Each of the 7 crystals of space group R32 in this table has its formation energy, bulk modulus, shear modulus and density from a PBEsol calculation run in VASP 6.6.1.

```
crystal     formation energy (eV/atom)  bulk modulus (GPa)  shear modulus (GPa)  density (g/cm³)
Nb3W5                             0.08               262.6                78.03            14.98
W3PN2                            -0.10               273.4                52.81            14.38
Ta3P2C                           -0.57               236.4               108.42            12.03
Mg6As2PBr3                       -0.78                43.8                13.05             3.11
Ta2MoN3                          -1.09               366.7               216.44            13.29
TaV2N3                           -1.36               355.4               252.81             9.76
ScInO3                           -2.62               176.4                68.90             5.65
```

Crystals with a higher shear modulus tend to have a higher bulk modulus as well. The rule does not hold for every pair. Ta3P2C has a higher shear modulus than W3PN2 (108.42 GPa against 52.81 GPa), yet a lower bulk modulus (236.4 GPa against 273.4 GPa).